For 12 point defects in crystals that contain bismuth, we worked out the maximum shift of a host atom, maximum gap near the Fermi level and outward shift of the neighbours. The method was PBE+D3(BJ), and the program was GPAW. The table shows the values.

| crystal | crystal structure | defect | max. shift of a host atom (Å) | max. gap near the Fermi level (eV) | mean outward shift of neighbours (Å) |
|---|---|---|---|---|---|
| CuBiSCl2 | Cmcm | Bi-on-S antisite, cell of 30 atoms | 0.798 | 0.432 | 0.34 |
| BiSI | Pnma | I-on-Bi antisite, cell of 24 atoms | 0.461 | 0.949 | 0.15 |
| BiF5 | I4/m | F vacancy (1-fold site), cell of 23 atoms | 0.436 | 3.321 | 0.40 |
| Bi4Te3S3 | Cm | S vacancy (site 2 of 3), cell of 29 atoms | 0.416 | 0.550 | -0.05 |
| BiSCl | Pnma | Cl-on-S antisite, cell of 24 atoms | 0.311 | 1.770 | 0.16 |
| Bi4Se3 | R-3m | Bi vacancy (next to 6 Se), cell of 27 atoms | 0.243 | 0.263 | 0.07 |
| Bi5SbTe6 | P3m1 | Bi vacancy (site 2 of 5), cell of 35 atoms | 0.238 | 0.212 | 0.00 |
| Bi3Te2Se | P3m1 | Bi vacancy (site 4 of 6), cell of 35 atoms | 0.218 | 0.288 | -0.03 |
| BiSeI | Pnma | I vacancy, cell of 23 atoms | 0.171 | 1.040 | -0.10 |
| BiSbS3 | Cm | S vacancy (next to 2 Sb), cell of 29 atoms | 0.145 | 0.314 | -0.12 |
| Bi2Te3 | R-3m | Bi vacancy, +1% biaxial strain in the (0001) plane, cell of 34 atoms | 0.142 | 0.461 | -0.03 |
| Bi6TeSe5 | P3m1 | Se-on-Bi antisite (site 1 of 6), cell of 36 atoms | 0.063 | 0.202 | -0.03 |

The F vacancy in BiF5 has the largest outward shift of the neighbours in the table, at 0.40 Å. The S vacancy in BiSbS3 has the smallest outward shift of the neighbours, at -0.12 Å. In most cases, a larger outward shift of the neighbours goes with a larger maximum shift of a host atom. There may be exceptions. The Bi vacancy in Bi5SbTe6 does not fit the trend when compared with the S vacancy in Bi4Te3S3. It has the larger outward shift of the neighbours of the two (0.00 Å and -0.05 Å). However, its maximum shift of a host atom is smaller (0.238 Å and 0.416 Å). The same happens with the Se-on-Bi antisite in Bi6TeSe5 and the I vacancy in BiSeI. The Se-on-Bi antisite in Bi6TeSe5 has a larger outward shift of the neighbours than the I vacancy in BiSeI, -0.03 Å compared with -0.10 Å. Its maximum shift of a host atom is smaller, though: 0.063 Å compared with 0.171 Å. The 5 crystals that contain tellurium have a mean outward shift of the neighbours of -0.03 Å. For the rest, the mean is 0.13 Å.